**Crystals that contain oxygen: band gap and effective electron mass**

We worked through 7 crystals that contain oxygen in VASP 6.6.1, computing the band gap and effective electron mass of each with PBEsol, and the results went into the table below. The geometries came from an earlier relaxation with PBE.

| crystal | structure | band gap (eV) | electron mass (mₑ) |
|---|---|---|---|
| LaAl2BiO6 | P4/nbm | 2.783 | 0.6 |
| Ca4ZnO5 | I4/mmm | 2.440 | 0.5 |
| KLaTi2O6 | Amm2 | 2.096 | 1.0 |
| Zr2SiPbO8 | I-4 | 1.944 | 0.8 |
| K2TaAsO6 | Fm-3m | 1.617 | 0.4 |
| MnGa2O4 | spinel | 0.793 | 0.2 |
| BaSr2Sn3O9 | P-3m1 | 0.728 | 0.2 |

- Crystals whose band gap was larger usually had an effective electron mass that was larger as well, with some exceptions.
- Take LaAl2BiO6 and KLaTi2O6. LaAl2BiO6 had a larger band gap (2.783 eV vs. 2.096 eV) but a smaller effective electron mass (0.6 mₑ vs. 1.0 mₑ), which went against the trend.
- Of all the crystals, LaAl2BiO6 had the largest band gap, 2.783 eV, and BaSr2Sn3O9 had the smallest band gap, 0.728 eV.